# A table of density and net spin moment per atom for crystals that contain oxygen

For 14 crystals that contain oxygen, the density and net spin moment per atom were calculated with PBEsol. The calculations were done in Quantum ESPRESSO 7.5. The table shows the results.

| crystal | density (g/cm³) | net moment per atom (μB) |
|---|---|---|
| La3TiAl2O9 (P4/mmm) | 6.5 | 0.045 |
| MgAl4CuO8 (F-43m) | 4.0 | 0.071 |
| Ca2RhO4 (Cmce) | 4.8 | 0.102 |
| CaNi4O8 (R-3m) | 4.4 | 0.138 |
| ZnCoO3 (R-3) | 6.1 | 0.200 |
| BaSrNiMoO6 (F-43m) | 6.4 | 0.200 |
| NbVO4 (Pmma) | 3.3 | 0.326 |
| CrSb2O6 (P-31m) | 6.2 | 0.422 |
| V2SeO2 (I4_1md) | 5.0 | 0.475 |
| Sr3ZnFe2O6 (P4/mmm) | 5.7 | 0.531 |
| LiCoO2 (P4/mmm) | 5.2 | 0.572 |
| Li7Mn4RhO12 (C2) | 4.5 | 0.583 |
| FePO4 (P3_121) | 2.9 | 0.833 |
| FeO (rock salt) | 6.2 | 2.000 |

In this table, the density and the net spin moment per atom are not clearly related. I split the table into two groups. The 3 crystals that contain iron have a mean net spin moment per atom of 1.121 μB. For the rest, the mean is 0.285 μB.